Computed refractive index at 193 nm and reflectance at 589 nm for a set of crystals of four elements

The refractive index at 193 nm and reflectance at 589 nm given below for 20 crystals of four elements were obtained from PBEsol calculations performed with GPAW.

| crystal | refractive index at 193 nm | reflectance at 589 nm (%) |
|---|---|---|
| ZnBePb2As4 (I-42m) | 0.982 | 43 |
| ZnBeSn2As4 (I-42m) | 1.046 | 41 |
| Ge4Te2SeS (Cm) | 1.132 | 69 |
| BaPdPb2O4 (I4/mmm) | 1.179 | 34 |
| CdCu2SiTe4 (I-42m) | 1.456 | 35 |
| MgSn2SeS2 (I4/mmm) | 1.511 | 49 |
| ScTaSn2O6 (Fm-3m) | 1.615 | 27 |
| Zr2TiTaN2 (Amm2) | 1.824 | 48 |
| Ga2InAgS4 (I4/m) | 1.879 | 31 |
| In4Cu4Se5S3 (Imm2) | 1.912 | 29 |
| Al2TeSeS (Cc) | 1.938 | 24 |
| CaAg2SiS4 (I222) | 2.021 | 28 |
| Mg4ZnCdO6 (P-3m1) | 2.026 | 12 |
| Ba2ZrTiO6 (P4/mmm) | 2.189 | 20 |
| Hf2FeNiO6 (R3) | 2.222 | 14 |
| AlGaCu2Se4 (I-4) | 2.225 | 34 |
| GaInAg2S4 (I-42m) | 2.259 | 24 |
| SrCaSn2O6 (P4/mmm) | 2.389 | 14 |
| Y2TaNbO8 (P2) | 2.425 | 15 |
| Sr2SiGeO6 (P4/mmm) | 2.476 | 14 |

Sr2SiGeO6 shows the highest refractive index at 193 nm of all entries, 2.476. At the other end of the range lies ZnBePb2As4, with 0.982. On the whole, the refractive index at 193 nm tends to be lower where the reflectance at 589 nm is higher. The trend does not hold for AlGaCu2Se4 and Al2TeSeS. The reflectance at 589 nm is higher for AlGaCu2Se4 (34 %) than for Al2TeSeS (24 %), but the refractive index at 193 nm of AlGaCu2Se4, 2.225, is higher than the 1.938 of Al2TeSeS. The mean refractive index at 193 nm is 1.351 for the 3 crystals that contain zinc and 1.921 for those that do not.

No conclusion about the synthesis of these crystals can be drawn from calculations of this type, and some of the structures exist only on paper.